The table below lists the distance to the site's neighbours, density of states near the Fermi level and change in volume per atom of 11 point defects in crystals that contain oxygen, calculated with PBE in the unnamed plane-wave code.

```
crystal    crystal structure                      defect  mean distance to neighbours (Å)  DOS within 0.4 eV of the Fermi level (states/eV per atom)  change in volume (%)
TaWO4                   Cmmm                    12.5% Br                            2.680                                                      0.387                  19.1
HfWO4                     Pc  Cl-doped, cell of 24 atoms                            2.513                                                      0.351                   4.3
IrRu3O8                  R-3  Cl-doped, cell of 24 atoms                            2.185                                                      0.548                   4.3
CoPdO2                  R-3m   P-doped, cell of 28 atoms                            2.088                                                      0.518                   3.7
VMnB2O6                  R-3  In-doped, cell of 40 atoms                            2.172                                                      0.316                   2.1
AlCo4SiO8              F-43m  Zn-doped, cell of 28 atoms                            2.104                                                      0.508                   0.5
CoNi3O4                 Cmmm  Fe-doped, cell of 32 atoms                            2.112                                                      0.757                   0.3
TiIr2RuO8               Pmmm   N-doped, cell of 24 atoms                            1.917                                                      0.501                   0.1
OsO3               ReO3 type   N-doped, cell of 32 atoms                            1.825                                                      0.363                   0.1
BaBiO3                  C2/m                     4.17% N                            2.185                                                      0.142                  -0.5
La2CuO4                 Cmce  Li-doped, cell of 28 atoms                            1.969                                                      0.120                  -1.9
```

In terms of distance to the site's neighbours, TaWO4 with 12.5% Br comes out on top with 2.680 Å, and N-doped OsO3 at the bottom with 1.825 Å. Change in volume per atom and distance to the site's neighbours follow each other loosely: the crystals with a larger change in volume per atom are mostly those with a larger distance to the site's neighbours. An exception is found for P-doped CoPdO2 and BaBiO3 with 4.17% N: P-doped CoPdO2 has the larger change in volume per atom of the two (3.7 % against -0.5 %), yet its distance to the site's neighbours is smaller (2.088 Å against 2.185 Å).